We run the unnamed code with PBEsol on 7 crystals of space group Fddd that contain silicon and report their calculated lattice parameter b, lattice parameter a and minimum optical phonon frequency in the table.

| crystal | b (Å) | a (Å) | min. optical phonon at Γ (cm⁻¹) |
|---|---|---|---|
| ZrSi2 | 8.60 | 5.0655 | 169.5 |
| HfSi2 | 8.53 | 5.0058 | 128.5 |
| NbSi2 | 8.38 | 4.7736 | 189.8 |
| TiSi2 | 8.18 | 4.7618 | 188.9 |
| Si2Ge | 7.95 | 5.2592 | −83.2 |
| VSi2 | 7.93 | 4.5075 | 201.7 |
| WSi2 | 7.88 | 4.5577 | 160.5 |

A higher minimum optical phonon frequency tends to go with a smaller lattice parameter a in this set. NbSi2 and WSi2 run against this tendency: NbSi2 has the higher minimum optical phonon frequency of the two (189.8 cm⁻¹ against 160.5 cm⁻¹), yet its lattice parameter a, 4.7736 Å, is larger than that of WSi2, 4.5577 Å. In TiSi2 4.7618 Å, ZrSi2 5.0655 Å, HfSi2 5.0058 Å, the lattice parameter a changes direction along the group. Si2Ge shows the largest lattice parameter a in the table (5.2592 Å), while VSi2 shows the smallest (4.5075 Å). We report imaginary phonon frequencies as negative values in the table. Any such value means that the structure is not stable in this form.